The table lists elastic constant C11, longitudinal speed of sound and volume per atom for 12 crystals that contain zinc. We compute all values with rigid-ion Morse in LAMMPS.

```
crystal              C11 (GPa)  longitudinal speed of sound (km/s)  volume per atom (Å³)
Ca4ZnO5 (R-3m)          174.74                                7.04                12.684
Zn4SiSnO8 (I-4)         139.35                                5.67                12.378
Zn2GeO4 (I-42d)         150.25                                5.89                12.047
MgZnO2 (P-4m2)          203.28                                6.52                11.883
Mg3ZnGe2O8 (P-3m1)      133.81                                6.01                11.297
CaTi2ZnO6 (P4/mmm)      283.70                                8.35                11.277
CaZn2O3 (I4/mmm)        234.59                                6.09                10.971
Ti2ZnNiO6 (R3)          333.82                                7.38                10.376
Zn2SiSnO6 (R-3)         205.97                                5.49                10.312
MgZn3Si2Sn2O12 (R3)     324.56                                6.55                10.178
Mg4ZnO5 (I4/m)          305.06                                8.52                 9.432
Mg4Zn3O7 (R-3m)         321.65                                7.86                 9.320
```

We see a general tendency for a larger volume per atom to go with a lower elastic constant C11. Ca4ZnO5 and Mg3ZnGe2O8 do not fit the tendency. With the larger volume per atom (12.684 Å³ against 11.297 Å³), Ca4ZnO5 still has the higher elastic constant C11 (174.74 GPa against 133.81 GPa).